Calculated density, volume per atom and transverse speed of sound for crystals that contain calcium

Below are 16 crystals that contain calcium. For each, the table gives density, volume per atom and transverse speed of sound as calculated with PBEsol in the unnamed code.

| crystal | structure | density (g/cm³) | volume per atom (Å³) | transverse speed of sound (km/s) |
|---|---|---|---|---|
| CaMg5N4 | C2 | 2.80 | 12.90 | 4.8 |
| Ca3VO4 | Pm-3m | 3.94 | 12.39 | 4.7 |
| BaCaAlRuO6 | F-43m | 5.82 | 11.46 | 4.2 |
| SrCaRu2O6 | P4/mmm | 6.01 | 11.76 | 3.5 |
| Ca6BiSbN2 | Fm-3m | 4.43 | 22.44 | 3.4 |
| Ca2LaRuO6 | R-3 | 5.01 | 13.79 | 3.3 |
| Ca3GeO | Imma | 3.40 | 20.40 | 3.3 |
| CaZnO2 | R-3m | 4.98 | 11.45 | 3.2 |
| Ca3VSe4 | Pm-3m | 4.34 | 23.28 | 2.9 |
| Ca3Ag3AsP2 | P3 | 5.46 | 19.61 | 2.9 |
| Ca2Ir2O5 | Pbam | 8.76 | 11.47 | 2.7 |
| Ca2Sb | I4/mmm | 3.67 | 30.49 | 2.7 |
| BaCaLi2Bi2 | P-3m1 | 5.94 | 28.40 | 2.1 |
| CaCd | CsCl type | 4.73 | 26.79 | 2.1 |
| Ba2SrCaLi4Bi4 | C2/m | 5.99 | 29.25 | 2.0 |
| CaWS4 | I4_1/a | 4.18 | 23.32 | 1.8 |

The transverse speed of sound mostly runs against the volume per atom. A larger volume per atom tends to mean a lower transverse speed of sound. Compare Ca6BiSbN2 with Ca2Ir2O5. Ca6BiSbN2 has the larger volume per atom (22.44 Å³ against 11.47 Å³), but its transverse speed of sound is higher (3.4 km/s against 2.7 km/s). CaMg5N4 against CaZnO2 is likewise an exception. Volume per atom: 12.90 Å³ for CaMg5N4, 11.45 Å³ for CaZnO2. Transverse speed of sound: 4.8 km/s for CaMg5N4, 3.2 km/s for CaZnO2. So CaMg5N4 has the larger volume per atom but the higher transverse speed of sound. The highest transverse speed of sound is that of CaMg5N4, at 4.8 km/s. The lowest transverse speed of sound is that of CaWS4, at 1.8 km/s. For BaCaAlRuO6 and Ca2Ir2O5, the volume per atom is close (11.46 Å³, 11.47 Å³). The transverse speed of sound is 4.2 km/s for BaCaAlRuO6 and 2.7 km/s for Ca2Ir2O5. Crystals that contain oxygen number 7. On average their transverse speed of sound is 3.6 km/s. For the remaining crystals it is 2.7 km/s. Some of these crystals exist only on paper. Calculations of this kind cannot tell which ones can be made.